Computed volume per atom and density for crystals that contain scandium

Below are calculated volume per atom and density for 7 crystals that contain scandium. The values come from PBE+D3(BJ) calculations run in VASP 6.6.1. Unlike the other columns, the mean atomic mass does not come from the calculations but from the formula.

```
crystal	structure	volume per atom (Å³)	mean atomic mass (u)	density (g/cm³)
ScPt	CsCl type	17.4	120.02	11.5
ScAg	CsCl type	19.4	76.41	6.5
ScGa3	Cu3Au type	16.6	63.53	6.3
ScAs	rock salt	19.8	59.94	5.0
ScSF	P3m1	14.2	32.00	3.7
ScS	rock salt	17.1	38.51	3.7
ScSi2	P6/mmm	16.2	33.71	3.4
```

In the table, ScSF has the smallest volume per atom, 14.2 Å³, and ScAs the largest, 19.8 Å³. Where the volume per atom is larger, the mean atomic mass is usually higher too. The trend does not hold for ScAs compared with ScPt. With a volume per atom of 19.8 Å³ against 17.4 Å³, ScAs still has the lower mean atomic mass, 59.94 u against 120.02 u.